## Table of band gaps for crystals of space group Amm2

For 8 crystals of space group Amm2, the band gaps were calculated with LDA using Quantum ESPRESSO 7.5, and the results are collected in the table below. All structures were first relaxed with PBEsol and then used unchanged in the calculations. Note on the mean atomic mass: it follows from the composition and is not an output of the calculations.

```
crystal        mean atomic mass (u)  band gap (eV)
RbNbO3                           45            2.1
NaNbO3                           33            2.0
KNbO3                            36            1.9
WMoO6                            47            1.3
Zr4In2FeCo2Ni                    83            0.0
CoNi2Pd3                         83            0.0
PdPtSi                          110            0.0
Ni2Pd3PtSi3                      80            0.0
```

Sorting the table by band gap shows the mean atomic mass generally decreasing, with some exceptions. The tendency does not hold for RbNbO3 and NaNbO3. The band gap is 2.1 eV for RbNbO3 and 2.0 eV for NaNbO3, while the mean atomic mass is 45 u and 33 u respectively, so the mean atomic mass of RbNbO3 is higher.